Calculated net spin moment per atom and formation energy for crystals that contain manganese

VASP calculations with PBE gave the net spin moment per atom and formation energy of the 6 crystals that contain manganese set out in the table. Unlike the other columns, the mean atomic mass is not a computed quantity but follows from the formula.

```
crystal             net moment per atom (μB)  formation energy (eV/atom)  mean atomic mass (u)
Ta3Mn2C (P4_132)                        0.00                       -0.16                 110.8
Mn2HgSn2 (Cmce)                         0.00                        0.15                 109.6
Lu6Mn17Cr6 (Fm-3m)                      0.55                        0.01                  79.2
Mn3SiC (I4/mcm)                         0.17                       -0.24                  41.0
MgMn2NiB2 (P6_422)                      0.80                       -0.17                  35.7
Mn3AlB2 (P6_3/mmc)                      0.88                       -0.16                  35.6
```

There is a general tendency in the table for a higher mean atomic mass to go with a smaller net spin moment per atom, although it does not hold for every pair. It does not hold for Lu6Mn17Cr6 against Mn3SiC: mean atomic mass 79.2 u against 41.0 u, but net spin moment per atom 0.55 μB against 0.17 μB, so the net spin moment per atom of Lu6Mn17Cr6 is larger.